I computed density and volume per atom for 14 crystals of three elements with PBE, using CP2K 2026.2. The results are in the table.

| crystal | density (g/cm³) | volume per atom (Å³) |
|---|---|---|
| NbMo3N4 (P-3m1) | 8.7 | 10.382 |
| LiNbO3 (P4mm) | 3.8 | 13.068 |
| TaInO4 (Cmc2_1) | 7.5 | 13.339 |
| In3AsP2 (Imm2) | 4.8 | 27.687 |
| LaMoGe3 (P6_3/mmc) | 7.4 | 20.433 |
| Ti4Au3Ir (P4/mmm) | 12.1 | 16.753 |
| SiGe7Sn2 (Imm2) | 4.9 | 26.019 |
| ScTaO4 (Pmn2_1) | 4.1 | 19.639 |
| SrSnS3 (Amm2) | 3.8 | 26.147 |
| SrZrO3 (Pnma) | 5.3 | 14.329 |
| Ge3Se2S (I4/mmm) | 5.1 | 22.023 |
| Na2Li3F5 (I4/mmm) | 2.5 | 10.608 |
| LiInS2 (P3m1) | 3.3 | 23.687 |
| La3ScO6 (R3) | 5.8 | 16.101 |

Of all entries, Ti4Au3Ir has the highest density (12.1 g/cm³) and Na2Li3F5 the lowest (2.5 g/cm³). The volume per atom does not track the density here, as far as I can see.

I compute density as mean atomic mass over volume per atom. In u and Å³, a factor of 1.6605 converts the result to g/cm³. I split the table: 3 crystals contain lithium, with a mean density of 3.2 g/cm³. The rest have a mean of 6.3 g/cm³.